Exercise: comparing shear modulus, bulk modulus and elastic constant C33 across crystals that contain arsenic

We start from a table of 8 crystals that contain arsenic. The columns give the shear modulus, bulk modulus and elastic constant C33, which were obtained from SevenNet-l3i5 calculations run in SevenNet. Unlike the other columns, the mean atomic mass was not calculated with the method above but worked out from the formula.

| crystal | shear modulus (GPa) | mean atomic mass (u) | bulk modulus (GPa) | C33 (GPa) |
|---|---|---|---|---|
| CoHgAsBr (P3m1) | 7 | 104 | 27.1 | 58.76 |
| AlGa3In2As6 (P3m1) | 27 | 76 | 55.4 | 100.41 |
| In4AsP2N (R3m) | 28 | 76 | 60.7 | 120.92 |
| GaInBAs3 (P3m1) | 20 | 70 | 57.1 | 133.68 |
| Al3Ga3SbAs5 (P3m1) | 28 | 66 | 58.8 | 106.76 |
| GaAlAs2 (P4/mmm) | 27 | 62 | 79.7 | 148.90 |
| Al3In2As3P2 (R3m) | 32 | 60 | 62.0 | 120.73 |
| Sr2NbAsO6 (P4/mmm) | 64 | 44 | 124.2 | 185.05 |

- The elastic constant C33 ranges from 58.76 GPa for CoHgAsBr up to 185.05 GPa for Sr2NbAsO6.
- There is a clear tendency here: where the elastic constant C33 is higher, the bulk modulus is usually higher too.
- Compare GaInBAs3 and Al3In2As3P2. GaInBAs3 has the higher elastic constant C33, 133.68 GPa against 120.73 GPa. But its bulk modulus, 57.1 GPa, is lower than the 62.0 GPa of Al3In2As3P2.